Calculated volume per atom and band gap for 9 crystals of space group R-3m that contain oxygen are tabulated here. Method: r2SCAN+D3(BJ)-ATM, program: unnamed code.

| crystal | volume per atom (Å³) | band gap (eV) |
|---|---|---|
| Ba3Nb2O8 | 17.26 | 5.29 |
| CuAg3O2 | 16.37 | 0.34 |
| YAgO2 | 16.37 | 2.88 |
| Zr4C3O | 12.83 | 0.00 |
| CaZnO2 | 11.47 | 2.90 |
| AlGaAg2O4 | 11.40 | 1.47 |
| Mg3ZnSn2O8 | 11.24 | 1.94 |
| Ti4C3O | 10.03 | 0.00 |
| LiGaO2 | 8.71 | 4.95 |

Knowing the volume per atom of a crystal here says little about its band gap. Averaged over the 3 crystals that contain silver, the volume per atom is 14.71 Å³, against 11.92 Å³ for the remaining ones. The volume per atom is largest for Ba3Nb2O8 and smallest for LiGaO2, at 17.26 Å³ and 8.71 Å³.